## Band gaps of crystals that contain caesium, as calculated

What you see in the table are the band gaps of 19 crystals that contain caesium, calculated with PBEsol using FLEUR MaX-R8.1. We took the structures as relaxed with r2SCAN and did not relax them again. Unlike the other columns, the mean atomic mass is fixed by the formula alone.

| crystal | band gap (eV) | mean atomic mass (u) |
|---|---|---|
| Cs4Au7Sn2 (R-3m) | 0.0 | 165 |
| Cs3KAu4 (Im-3m) | 0.3 | 153 |
| CsAu3Se2 (P-3m1) | 1.9 | 147 |
| CsKAu2 (P4/mmm) | 0.0 | 141 |
| CsHgBr3 (cubic perovskite) | 0.0 | 115 |
| CsSnIBr2 (P4/mmm) | 0.3 | 108 |
| CsPbICl2 (P4/mmm) | 1.5 | 108 |
| Cs2AgBiBr6 (Fm-3m) | 1.2 | 106 |
| Cs2Pb2O3 (R-3m) | 1.3 | 104 |
| CsPt2S3 (R-3m) | 1.2 | 103 |
| Cs2Sn2IBr4Cl (P4/mmm) | 0.5 | 99 |
| CsAg2IBrCl (Amm2) | 2.1 | 98 |
| Cs2O (Pnma) | 1.6 | 94 |
| CsAgCl2 (P-3m1) | 2.5 | 78 |
| CsAgCl2 (P4/nmm) | 2.1 | 78 |
| CsBiF4 (R-3m) | 4.6 | 70 |
| Cs2NaLaCl6 (Fm-3m) | 4.7 | 64 |
| CsKF2 (P4/mmm) | 5.0 | 53 |
| Cs2SiF6 (Fm-3m) | 7.2 | 45 |

If we split the table, the 3 crystals that contain fluorine average 5.6 eV in band gap, and the others average 1.3 eV. In general, a higher mean atomic mass comes with a smaller band gap in this table, with some exceptions. Not every pair fits. For CsAu3Se2 the mean atomic mass is 147 u and for Cs2Sn2IBr4Cl it is 99 u, so CsAu3Se2 is ahead there. Its band gap, however, is larger: 1.9 eV for CsAu3Se2, 0.5 eV for Cs2Sn2IBr4Cl.